This table holds calculated mean nearest-neighbour distance, density and formation energy for 9 crystals that contain zinc. The method was PBEsol, and the program was GPAW. The mean atomic mass was not computed in these runs. It is set by the composition.

```
crystal           mean nearest-neighbour distance (Å)  mean atomic mass (u)  density (g/cm³)  formation energy (eV/atom)
Na3Li3ZnGa2 (Cm)                                2.733                 32.74             2.49                     -0.0289
ZnCdCl4 (I-4)                                   2.298                 53.27             3.18                     -1.1291
Zn5SnS6 (P3m1)                                  2.348                 53.16             4.23                     -0.6938
ZnSiO3 (R-3c)                                   1.702                 28.29             4.43                     -1.9248
MnZnSe2 (P3m1)                                  2.462                 69.56             4.92                     -0.4031
ZnAlGe (P4mm)                                   2.651                 55.00             5.25                      0.1715
BaZn2P2 (I4/mmm)                                2.633                 66.01             5.34                     -0.6832
ZnCdTe2 (R3m)                                   2.670                108.25             5.85                     -0.3737
Zn2HgTe2S (P3m1)                                2.554                103.10             6.34                     -0.3220
```

A larger mean nearest-neighbour distance usually goes with a higher formation energy in this table. The trend fails for Na3Li3ZnGa2 against ZnAlGe. Mean nearest-neighbour distance: 2.733 Å and 2.651 Å. Formation energy: -0.0289 eV/atom and 0.1715 eV/atom. The formation energy of Na3Li3ZnGa2 is lower despite the larger mean nearest-neighbour distance.